## Results for crystals of three elements: formation energy, volume per atom and minimum direct gap

The table below lists the formation energy, volume per atom and minimum direct gap of 12 crystals of three elements. I calculated all values with PBE in CP2K 2026.2.

| crystal | formation energy (eV/atom) | volume per atom (Å³) | minimum direct gap (eV) |
|---|---|---|---|
| InBN2 (R-3m) | 0.93 | 9.23 | 0.531 |
| RbInTe2 (I4/mcm) | -0.80 | 38.62 | 1.224 |
| SnTeO4 (Cmmm) | -1.01 | 14.18 | 1.567 |
| BaCa2P2 (Cmc2_1) | -1.09 | 29.49 | 1.024 |
| ScAlN2 (I4_1/amd) | -1.52 | 10.12 | 1.033 |
| Ca2PbBr6 (P-3m1) | -1.74 | 32.35 | 3.385 |
| Si2CO6 (C222) | -1.94 | 11.76 | 6.869 |
| HfSn3O8 (P2) | -1.96 | 12.53 | 1.774 |
| Si3TeO8 (C2) | -2.16 | 16.02 | 3.435 |
| NaHF2 (R-3m) | -2.23 | 12.77 | 6.884 |
| NbGaO4 (Cmmm) | -2.24 | 11.38 | 1.494 |
| ZrSi3O8 (C222) | -2.55 | 10.24 | 4.413 |

The formation energy and the minimum direct gap tend to move in opposite directions: where the formation energy is higher, the minimum direct gap is mostly smaller. I note an exception in Si2CO6 and NbGaO4: Si2CO6 has the higher formation energy (-1.94 eV/atom, against -2.24 eV/atom for NbGaO4), while its minimum direct gap of 6.869 eV is larger than the 1.494 eV of NbGaO4.

Likewise, RbInTe2 has a higher formation energy than BaCa2P2 (-0.80 eV/atom against -1.09 eV/atom), but I find its minimum direct gap to be larger: 1.224 eV against 1.024 eV. Although Si2CO6 and HfSn3O8 have nearly equal formation energies, -1.94 eV/atom and -1.96 eV/atom, their minimum direct gaps of 6.869 eV and 1.774 eV are clearly different.